The table lists the distance to the site's neighbours, maximum gap near the Fermi level and change in volume per atom of 19 point defects in crystals that contain tellurium. All values were calculated with rev-vdW-DF2 in VASP.

| crystal | crystal structure | defect | mean distance to neighbours (Å) | max. gap near the Fermi level (eV) | change in volume (%) |
|---|---|---|---|---|---|
| Mo4Te5S3 | Cm | Se-doped, cell of 24 atoms | 2.5726 | 0.3 | 0.798 |
| WMoTe4 | P-3m1 | Ta-doped, cell of 36 atoms | 2.7763 | 0.6 | 0.356 |
| MoTe2 | P6_3/mmc | W-doped, +2% biaxial strain in the (0001) plane, cell of 24 atoms | 2.7471 | 0.6 | 0.045 |
| GeSb2Te4 | R3m | B-doped, cell of 28 atoms | 2.2176 | 0.4 | 0.004 |
| WTe2 | P6_3/mmc | I-doped, cell of 24 atoms | 2.7811 | 0.5 | -0.190 |
| GeBi2Sb2Te7 | P3m1 | 16.7% Pb | 3.2160 | 0.3 | -0.297 |
| Ge4TeSeS2 | Pm | 12.5% P | 2.4475 | 0.3 | -0.446 |
| Mo2Te3Se | P3m1 | 8.33% Bi | 2.8881 | 0.4 | -0.469 |
| GeBi2Te4 | R-3m | Al-doped, cell of 28 atoms | 2.9382 | 0.3 | -0.617 |
| Ga2TeSe | P6_3mc | S-doped, cell of 32 atoms | 2.4345 | 0.4 | -0.765 |
| WMoTe2Se2 | P-6m2 | V-doped, cell of 24 atoms | 2.5243 | 0.4 | -0.990 |
| W4TeSe3S4 | Pm | 12.5% Cr | 2.4091 | 0.6 | -0.990 |
| W2TeSe2S | P3m1 | P-doped, cell of 24 atoms | 2.4251 | 0.2 | -1.163 |
| Ge2TeS | R3m | 14.3% N | 1.9717 | 0.6 | -1.404 |
| Ga2In2Te3S | P3m1 | Cd-doped, cell of 32 atoms | 2.8050 | 0.3 | -1.519 |
| Ge2Sb2Te5 | P-3m1 | Zn-doped, cell of 36 atoms | 3.0420 | 0.5 | -1.642 |
| MoTeSe | P-6m2 | 12.5% As, −0.75% biaxial strain in the (0001) plane | 2.5456 | 0.4 | -1.743 |
| SnBiSbTe4 | R3m | Zn-doped, cell of 28 atoms | 3.2377 | 0.4 | -1.756 |
| Sb2TeSe2 | R-3m | Si-doped, cell of 35 atoms | 2.8693 | 0.3 | -2.086 |

The distance to the site's neighbours and the maximum gap near the Fermi level show no clear relation in this table. The distance to the site's neighbours ranges from 1.9717 Å for Ge2TeS with 14.3% N to 3.2377 Å for Zn-doped SnBiSbTe4. Of the crystals listed, 3 contain bismuth. Their mean distance to the site's neighbours is 3.1306 Å, while the remaining crystals average 2.5911 Å. With 2.4091 Å and 2.4251 Å, W4TeSe3S4 with 12.5% Cr and P-doped W2TeSe2S have almost equal distances to the site's neighbours. Their maximum gaps near the Fermi level, 0.6 eV and 0.2 eV, are clearly apart.